## Table of maximum shift of a host atom, outward shift of the neighbours and defect formation energy for point defects in crystals that contain molybdenum

For 7 point defects in crystals that contain molybdenum, the table gives the maximum shift of a host atom, outward shift of the neighbours and defect formation energy as calculated with MACE-MPA-0 in MACE.

\begin{tabular}{lrrrrr}
\hline
crystal & crystal structure & defect & max. shift of a host atom (Å) & mean outward shift of neighbours (Å) & defect formation energy (eV) \\
\hline
W3Mo5 & C2/m & Mo-on-W antisite (next to 4 Mo and 4 W), cell of 32 atoms & 0.003 & 0.00 & 0.005 \\
Mo3Si5Ge & Fmm2 & Mo vacancy (next to 1 Ge and 9 Si), cell of 26 atoms & 0.034 & 0.00 & 3.119 \\
NbWMo & P3m1 & W-on-Nb antisite, cell of 27 atoms & 0.018 & -0.02 & 0.043 \\
WMo2Si6 & C222 & Mo vacancy, cell of 35 atoms & 0.123 & -0.07 & 2.863 \\
Ru6WMo & P-6m2 & Ru vacancy (site 1 of 2), cell of 23 atoms & 0.087 & -0.03 & 2.790 \\
MoP & WC type & Mo-on-P antisite, +2.4\% biaxial strain in the (0001) plane, cell of 36 atoms & 0.170 & 0.11 & 4.773 \\
NbAl10Mo & R-3 & Al-on-Mo antisite, cell of 48 atoms & 0.090 & 0.06 & 2.267 \\
\hline
\end{tabular}

Crystals with a larger maximum shift of a host atom tend to have a higher defect formation energy as well, though not without exception. The tendency does not hold for the Al-on-Mo antisite in NbAl10Mo and the Mo vacancy in Mo3Si5Ge. Although the Al-on-Mo antisite in NbAl10Mo has a larger maximum shift of a host atom (0.090 Å, compared with 0.034 Å), its defect formation energy is lower: 2.267 eV against 3.119 eV. A mean defect formation energy of 1.425 eV is found for the 4 crystals that contain tungsten, compared with 3.386 eV for the rest. The defect energies apply to neutral defects, with atoms exchanged with the pure elements.